# Density of states near the Fermi level and defect formation energy of point defects in crystals that contain aluminium: calculated values

The table lists 8 point defects in crystals that contain aluminium together with their density of states near the Fermi level and defect formation energy. All values were calculated with PBE in Quantum ESPRESSO.

```
crystal    crystal structure                                      defect  DOS within 0.4 eV of the Fermi level (states/eV per atom)  defect formation energy (eV)
ZrAlB4                  Pmmm         Al-on-Zr antisite, cell of 24 atoms                                                        0.2                          3.22
AlCu                    R-3m         Cu-on-Al antisite, cell of 32 atoms                                                        0.3                          0.31
Al4Ni                   R-3m                Ni vacancy, cell of 34 atoms                                                        0.4                          0.39
Al5CuWMo              P4/mmm         Cu-on-Mo antisite, cell of 32 atoms                                                        0.3                          1.21
NbAlRu2              Heusler                Nb vacancy, cell of 31 atoms                                                        0.5                          4.49
Hf4Al2CN               P-3m1           C-on-N antisite, cell of 32 atoms                                                        0.3                          1.22
Al2PtIr               P4/mmm         Al-on-Pt antisite, cell of 32 atoms                                                        0.3                          1.94
Ti4Al11Ni               P4mm  Al vacancy (site 7 of 7), cell of 31 atoms                                                        0.6                          1.95
```

Now we compare the defect formation energy with the density of states near the Fermi level. In this table, no clear relation between them can be seen. The highest density of states near the Fermi level in the table belongs to the Al vacancy in Ti4Al11Ni, at 0.6 states/eV per atom. The lowest belongs to the Al-on-Zr antisite in ZrAlB4, at 0.2 states/eV per atom.